The table below lists the minimum optical phonon frequency and effective hole mass of 11 crystals that contain yttrium, all calculated with r2SCAN in the unnamed code.

```
crystal	min. optical phonon at Γ (cm⁻¹)	hole mass (mₑ)
YSc2N3 (Immm)	144.3	0.4
LaLu2YO6 (P4/mmm)	-247.0	0.9
YAlBN3 (P3m1)	-241.5	0.9
YSc2N3 (I4/mmm)	85.6	0.4
YV2AlO8 (I-4)	-177.8	1.7
YSc2In2N5 (C2/m)	116.8	0.7
YSc2N3 (C2/m)	163.6	0.4
Y2CdS4 (spinel)	60.6	0.6
YSc2In2N5 (R3m)	80.6	0.4
LaYSe3 (Pnma)	23.1	0.5
YScInN3 (I4mm)	114.4	0.4
```

Sorting the table by minimum optical phonon frequency reveals a broad trend: crystals with a higher minimum optical phonon frequency mostly have a smaller effective hole mass. The rule does not hold for every pair. YSc2In2N5 (C2/m) has a higher minimum optical phonon frequency than YSc2In2N5 (R3m) (116.8 cm⁻¹ against 80.6 cm⁻¹), yet a larger effective hole mass (0.7 mₑ against 0.4 mₑ). Those that contain scandium, 6 in all, reach a mean minimum optical phonon frequency of 117.5 cm⁻¹, while the remaining crystals average -116.5 cm⁻¹. Where the table lists a frequency below zero, the frequency is in fact imaginary. The structure in this form is therefore not stable.